### Table of mean nearest-neighbour distance and density of states near the Fermi level for films with (10-11) faces

The table lists the mean nearest-neighbour distance and density of states near the Fermi level of 6 films with (10-11) faces, calculated with PBEsol in VASP.

```
crystal        crystal structure    film  mean nearest-neighbour distance (Å)  DOS within 0.2 eV of the Fermi level (states/eV per atom)
PdRh(10-11)                 R-3m   9.3 Å                                2.630                                                        1.8
Cu3Pt2(10-11)               R-3m   6.9 Å                                2.491                                                        0.9
CaSi2(10-11)                R-3m  16.1 Å                                2.584                                                        0.3
AlB2(10-11)               P6/mmm  12.2 Å                                1.905                                                        0.1
Ag(10-11)                   R-3m   9.8 Å                                2.828                                                        0.3
Ni(10-11)                    hcp   9.4 Å                                2.417                                                        2.0
```

Knowing the mean nearest-neighbour distance of a crystal in this set gives little indication of its density of states near the Fermi level.